### Computed maximum shift of a host atom, outward shift of the neighbours and defect formation energy of molybdenum vacancies

Here we have 8 molybdenum vacancies, and the table gives their maximum shift of a host atom, outward shift of the neighbours and defect formation energy as we calculate them with PET-OMAD-S in UPET.

| crystal | crystal structure | defect | max. shift of a host atom (Å) | mean outward shift of neighbours (Å) | defect formation energy (eV) |
|---|---|---|---|---|---|
| TaMoN2 | P3m1 | Mo vacancy (site 2 of 2), cell of 31 atoms | 0.15 | 0.0 | 0.8 |
| Al5Mo | R-3c | Mo vacancy, cell of 47 atoms | 0.09 | 0.0 | 1.6 |
| Ta2Mo2AsP3 | Cm | Mo vacancy (site 1 of 2), cell of 23 atoms | 0.15 | 0.0 | 2.1 |
| NbCr2Al2MoC2 | P3m1 | Mo vacancy, cell of 31 atoms | 0.09 | -0.1 | 2.3 |
| ZrHf3Mo8 | R3m | Mo vacancy (site 2 of 4), cell of 35 atoms | 0.10 | -0.1 | 2.8 |
| WMo5 | P4/mmm | Mo vacancy (site 2 of 3), cell of 23 atoms | 0.03 | 0.0 | 3.1 |
| W7Mo | C2/m | Mo vacancy, cell of 31 atoms | 0.03 | 0.0 | 3.4 |
| Al3Ru4Mo | I4/mmm | Mo vacancy, cell of 31 atoms | 0.07 | 0.0 | 4.0 |

The table shows a clear tendency. Crystals whose defect formation energy is higher mostly have a maximum shift of a host atom that is smaller. One exception shows up with the Mo vacancy in ZrHf3Mo8 and the Mo vacancy in Al5Mo: the Mo vacancy in ZrHf3Mo8 has the higher defect formation energy (2.8 eV against 1.6 eV), and still its maximum shift of a host atom is larger, 0.10 Å against 0.09 Å. The defect formation energy runs from 0.8 eV for the Mo vacancy in TaMoN2 up to 4.0 eV for the Mo vacancy in Al3Ru4Mo.

The defects are neutral, and their energies are for atoms exchanged with the pure elements.